The table lists the formation energy, density and mean nearest-neighbour distance of 12 crystals of space group C2/m, calculated with PET-OMat-S in UPET. The mean atomic mass is simply worked out from the formula, not obtained from the calculations.

| crystal | formation energy (eV/atom) | mean atomic mass (u) | density (g/cm³) | mean nearest-neighbour distance (Å) |
|---|---|---|---|---|
| NaCu3Ru2S6 | -0.271 | 50.7 | 4.230 | 2.2308 |
| Y5Al3N8 | -1.349 | 39.8 | 5.107 | 2.1099 |
| YAl2GaN4 | -0.951 | 33.6 | 5.360 | 2.0656 |
| AlCu | -0.214 | 45.3 | 5.381 | 2.4641 |
| BiS2 | -0.261 | 91.0 | 5.987 | 2.4494 |
| BaNi2GeAs | -0.555 | 80.5 | 6.488 | 2.5570 |
| AlIn3N4 | -0.018 | 53.4 | 7.400 | 2.1714 |
| NiCu3 | 0.006 | 62.3 | 9.025 | 2.5174 |
| FeCo2Pd | 0.127 | 70.0 | 9.244 | 2.5345 |
| In2WMoAs2 | 0.278 | 109.9 | 9.994 | 2.7500 |
| Ta2MoC3 | -0.392 | 82.3 | 12.473 | 2.2099 |
| Co2IrRu | 0.100 | 102.8 | 13.514 | 2.5774 |

Crystals with a higher formation energy tend to have a larger mean nearest-neighbour distance as well, though not without exception. The trend does not hold for AlIn3N4 and BaNi2GeAs. Although AlIn3N4 has the higher formation energy, -0.018 eV/atom compared with -0.555 eV/atom, its mean nearest-neighbour distance of 2.1714 Å is smaller than that of BaNi2GeAs, 2.5570 Å.

A mean formation energy of -0.773 eV/atom is found for the 3 crystals that contain nitrogen, against -0.131 eV/atom for the remaining ones. The formation energy ranges from -1.349 eV/atom for Y5Al3N8 to 0.278 eV/atom for In2WMoAs2.